# Crystals of space group P-31m and their computed effective hole mass, lattice parameter a and formation energy

The table lists effective hole mass, lattice parameter a and formation energy for 8 crystals of space group P-31m. All values were calculated with r2SCAN+D3(BJ) in VASP.

```
crystal,hole mass (mₑ),a (Å),formation energy (eV/atom)
Zr2PtS6,1.06,6.171,-1.32
ZrPt2S6,0.73,6.052,-0.86
HfPt2S6,0.70,6.050,-0.89
SiBiTe3,0.66,7.291,-0.22
AlSnTe3,0.53,7.127,-0.27
GeSn2Se6,0.40,6.497,-0.34
GeBiTe3,0.37,7.356,-0.19
ScSiTe3,0.30,7.017,-0.81
```

Sorting by the formation energy roughly sorts the crystals by the lattice parameter a as well, in the same direction. The tendency does not hold for ZrPt2S6 and Zr2PtS6. ZrPt2S6 has a higher formation energy (-0.86 eV/atom vs. -1.32 eV/atom). Its lattice parameter a is nonetheless smaller (6.052 Å vs. 6.171 Å).